Using CP2K 2026.2, the density, elastic constant C13, mean nearest-neighbour distance and shear modulus of 10 crystals of space group P3m1 were calculated with PBEsol. The results are tabulated below. Whether all of these crystals can be made is not shown by calculations of this kind, and some exist only on paper.

| crystal | density (g/cm³) | C13 (GPa) | mean nearest-neighbour distance (Å) | shear modulus (GPa) |
|---|---|---|---|---|
| SiC2 | 3.24 | 71 | 1.72 | 206.5 |
| Al2GaN3 | 4.20 | 79 | 1.91 | 111.8 |
| TiSiC2 | 3.59 | 134 | 1.92 | 78.8 |
| MoSiC2 | 5.32 | 129 | 1.93 | 103.5 |
| WMoN2 | 11.08 | 244 | 1.98 | 78.8 |
| CdGeSbN | 5.96 | 30 | 2.17 | 20.6 |
| GaIn2AsP2 | 4.85 | 37 | 2.48 | 32.5 |
| Cd3TeSeS | 5.38 | 34 | 2.63 | 14.4 |
| Cd2TeSe | 5.64 | 32 | 2.71 | 14.0 |
| AlAgTe2 | 6.05 | 40 | 2.75 | 15.5 |

Crystals with a higher elastic constant C13 mostly have a higher shear modulus as well. An exception is seen for WMoN2 and SiC2: WMoN2 has the higher elastic constant C13 of the two (244 GPa against 71 GPa), yet its shear modulus is lower (78.8 GPa against 206.5 GPa). Among the listed crystals, 3 contain cadmium. Their mean elastic constant C13 is 32 GPa, compared with 105 GPa for the rest. Of the listed crystals, WMoN2 has the highest elastic constant C13, at 244 GPa, and CdGeSbN the lowest, at 30 GPa.